# Table of electron affinity and minimum direct gap for films with (110) faces

Calculated electron affinity and minimum direct gap for 10 films with (110) faces. Method HSE06, program unnamed.

\begin{tabular}{lrrrr}
\hline
crystal & crystal structure & film & electron affinity (eV) & minimum direct gap (eV) \\
\hline
LaTaO4(110) & Cmc2\_1 & 3.8 Å & 1.30 & 5.58 \\
ZnCN2(110) & I-42d & 9.3 Å & 2.35 & 4.92 \\
HC2N3(110) & Cmc2\_1 & 7.7 Å & 2.96 & 4.80 \\
ZnBeTe2(110) & I-42d & 8.3 Å & 3.00 & 3.03 \\
MgZnTe2(110) & I-42d & 11.1 Å & 3.08 & 2.94 \\
AlWO4(110) & C2/m & 4.8 Å & 3.49 & 2.17 \\
GaAlSb2(110) & I-42d & 4.3 Å & 3.60 & 1.98 \\
CuBSe2(110) & I-42d & 9.3 Å & 3.62 & 2.26 \\
MgHgTe2(110) & I-42d & 9.1 Å & 3.66 & 2.20 \\
Mg2SbN3(110) & Cmc2\_1 & 10.2 Å & 3.79 & 2.36 \\
\hline
\end{tabular}

In most rows a larger electron affinity goes with a smaller minimum direct gap. Mg2SbN3(110) vs AlWO4(110): the electron affinity of Mg2SbN3(110) is larger (3.79 eV vs 3.49 eV), its minimum direct gap larger (2.36 eV vs 2.17 eV). Contrary to the trend. Electron affinity is almost the same for HC2N3(110) and ZnBeTe2(110), 2.96 eV and 3.00 eV. Minimum direct gap differs clearly: 4.80 eV and 3.03 eV. The largest electron affinity belongs to Mg2SbN3(110) (3.79 eV) and the smallest to LaTaO4(110) (1.30 eV).